Calculated values of volume per atom, density and band gap for 9 crystals that contain oxygen follow. All runs used PBE+D3(BJ) in the unnamed code.

| crystal | structure | volume per atom (Å³) | density (g/cm³) | band gap (eV) |
|---|---|---|---|---|
| SnPbO2 | I-4m2 | 18.881 | 7.9 | 0.446 |
| SnPbO2 | Pmma | 19.068 | 7.8 | 0.433 |
| CaCuSn2O4 | P4mm | 14.744 | 5.7 | 0.000 |
| NbO2 | P6_3/mmc | 12.341 | 5.6 | 0.000 |
| CuO2 | Cmcm | 9.665 | 5.5 | 0.000 |
| ZnSnO2 | Pm | 16.513 | 5.4 | 1.061 |
| Si3GeO8 | C2/m | 8.299 | 4.7 | 3.781 |
| V2O5 | C2/m | 11.848 | 3.6 | 1.385 |
| LiHO | Cmcm | 7.420 | 1.8 | 3.794 |

The density ranges from 1.8 g/cm³ for LiHO to 7.9 g/cm³ for SnPbO2 (I-4m2). As a rule, a higher density goes with a larger volume per atom in this table. Compare NbO2 and ZnSnO2: the density is 5.6 g/cm³ against 5.4 g/cm³, the volume per atom 12.341 Å³ against 16.513 Å³, so NbO2 combines a higher density with a volume per atom that is smaller. The workflow computes density as the mean atomic mass in u divided by the volume per atom in Å³, multiplied by 1.6605 to obtain g/cm³. CuO2 and ZnSnO2 have nearly the same density (5.5 g/cm³ and 5.4 g/cm³) but clearly different volume per atom: 9.665 Å³ against 16.513 Å³. The 4 crystals that contain tin have a mean density of 6.7 g/cm³, the others one of 4.2 g/cm³.